**Computed density of states near the Fermi level, mean nearest-neighbour distance and Fermi velocity for a set of crystals of two elements**

In the table, 13 crystals of two elements are listed together with their density of states near the Fermi level, mean nearest-neighbour distance and Fermi velocity, obtained from PW91 calculations performed in SIESTA.

| crystal | structure | DOS within 0.2 eV of the Fermi level (states/eV per atom) | mean nearest-neighbour distance (Å) | mean Fermi velocity (×10⁵ m/s) |
|---|---|---|---|---|
| NiPt | CsCl type | 1.716 | 2.5893 | 3.162 |
| TaRu | R-3m | 1.196 | 2.7352 | 4.343 |
| Hf2V | P-6m2 | 1.051 | 2.8268 | 2.654 |
| TiZn3 | Cu3Au type | 0.793 | 2.7610 | 3.560 |
| GaAs | rock salt | 0.584 | 2.7142 | 9.058 |
| RuSi | R-3m | 0.569 | 2.5201 | 5.973 |
| AlCo | CsCl type | 0.453 | 2.4752 | 3.081 |
| NaCd | Pmmn | 0.429 | 3.1753 | 8.928 |
| TiN | rock salt | 0.426 | 2.1286 | 7.025 |
| ScAg2 | I4/mmm | 0.406 | 2.9145 | 5.121 |
| ScCu2 | I4/mmm | 0.380 | 2.6712 | 5.060 |
| ScAu2 | I4/mmm | 0.359 | 2.8838 | 5.753 |
| LuH2 | fluorite | 0.195 | 2.1658 | 7.159 |

The mean nearest-neighbour distances range from 2.1286 Å for TiN to 3.1753 Å for NaCd. Within this set, the mean nearest-neighbour distance cannot be inferred from the density of states near the Fermi level in any clear way.

NaCd and TiN have nearly the same density of states near the Fermi level (0.429 states/eV per atom and 0.426 states/eV per atom) but clearly different mean nearest-neighbour distances (3.1753 Å and 2.1286 Å). In ScCu2 2.6712 Å, ScAg2 2.9145 Å, ScAu2 2.8838 Å, where one element is exchanged for successive members of the same group, the mean nearest-neighbour distance follows no consistent direction.